Mean nearest-neighbour distance, minimum optical phonon frequency and maximum zone-centre phonon frequency without LO shift of crystals that contain niobium

What the table holds is the mean nearest-neighbour distance, minimum optical phonon frequency and maximum zone-centre phonon frequency without LO shift of 9 crystals that contain niobium, and every value comes from a SevenNet-0 calculation run in SevenNet 0.13.0.

| crystal | structure | mean nearest-neighbour distance (Å) | min. optical phonon at Γ (cm⁻¹) | max. phonon at Γ, no LO shift (cm⁻¹) |
|---|---|---|---|---|
| TiNbCu2 | P-6m2 | 2.717 | 68.0 | 229.7 |
| Nb2AsP | Imm2 | 2.569 | 73.0 | 309.7 |
| ZrNbN2 | P4/mmm | 2.271 | -216.4 | 366.9 |
| LaNbO4 | P-4m2 | 2.207 | -185.9 | 631.4 |
| Hf2Nb2WN5 | Immm | 2.184 | -201.2 | 616.0 |
| NbVC | P2_1/m | 2.082 | 154.5 | 605.4 |
| KNb2AlO6 | I-42m | 2.045 | -169.1 | 715.1 |
| NbCrO4 | Imm2 | 1.904 | 60.3 | 862.0 |
| Na3NbO8 | I-42m | 1.779 | -55.5 | 852.4 |

Of all the crystals here, TiNbCu2 gives the largest mean nearest-neighbour distance, 2.717 Å, and Na3NbO8 the smallest mean nearest-neighbour distance, 1.779 Å. On the whole, maximum zone-centre phonon frequency without LO shift and mean nearest-neighbour distance pull in opposite directions, in the sense that crystals whose maximum zone-centre phonon frequency without LO shift is higher mostly have a smaller mean nearest-neighbour distance. Take LaNbO4 and NbVC, though. The maximum zone-centre phonon frequency without LO shift of LaNbO4 is higher, 631.4 cm⁻¹ to 605.4 cm⁻¹, but its mean nearest-neighbour distance, at 2.207 Å, is larger than the 2.082 Å of NbVC. A negative value in this phonon table is shorthand for an imaginary frequency. Once you have one of those, you know the structure wouldn't stay in this form.